## Table of band gaps for crystals that contain potassium

We calculated the band gaps of 9 crystals that contain potassium with PBEsol, using CP2K 2026.2, and the results are given below. The geometries used here came from an earlier relaxation with PBE. The mean atomic mass followed directly from the chemical formula. The band gaps from PBEsol are, as usual for this method, smaller than measured ones.

```
crystal            mean atomic mass (u)  band gap (eV)
KZn4BiO3 (P-6m2)                     62          0.000
KScHf2O6 (P4/mmm)                    54          1.740
KZn4SbO3 (P-6m2)                     52          0.000
KZn4AsO3 (P-6m2)                     47          0.000
KLaZr2O6 (I-42m)                     46          3.484
KZn4PO3 (P-6m2)                      42          0.379
KLiTaNbO6 (R3)                       42          2.565
KNbO3 (R-3)                          36          3.955
KAlMo2O8 (P-3m1)                     32          3.838
```

On the whole, the band gap fell as the mean atomic mass rose, though not in every case. One exception was KScHf2O6: its mean atomic mass was higher than that of KZn4AsO3 (54 u against 47 u), yet its band gap was larger (1.740 eV against 0.000 eV). For the crystals that contain zinc, 4 in all, the mean band gap came to 0.095 eV. The others averaged 3.116 eV.